**Outward shift of the neighbours and maximum atomic spin moment calculated for point defects in crystals that contain mercury**

The following table gives the outward shift of the neighbours and maximum atomic spin moment of 6 point defects in crystals that contain mercury, as calculated in the unnamed code with PBEsol.

| crystal | crystal structure | defect | mean outward shift of neighbours (Å) | max. spin moment of an atom (μB) |
|---|---|---|---|---|
| ZnFe2HgSb4 | P-3m1 | Zn-on-Sb antisite (site 3 of 4), cell of 48 atoms | -0.079 | 1.298 |
| BaHgO2 | R-3m | Hg vacancy, cell of 27 atoms | 0.182 | 0.665 |
| AgHgAsS3 | Cc | Ag vacancy, cell of 35 atoms | 0.135 | 0.166 |
| HgP4 | P2_1/c | P-on-Hg antisite, cell of 40 atoms | -0.054 | 0.150 |
| In2HgTe4 | I-4 | In vacancy (site 1 of 2), cell of 34 atoms | -0.742 | 0.111 |
| ZnCd2Hg3Te3S3 | Cm | Te-on-Hg antisite (site 1 of 2), cell of 36 atoms | 0.101 | 0.020 |

In this table, the maximum atomic spin moment and the outward shift of the neighbours show no clear relation to each other. At the upper end of the maximum atomic spin moment values is the Zn-on-Sb antisite in ZnFe2HgSb4, with 1.298 μB. At the lower end is the Te-on-Hg antisite in ZnCd2Hg3Te3S3, with 0.020 μB.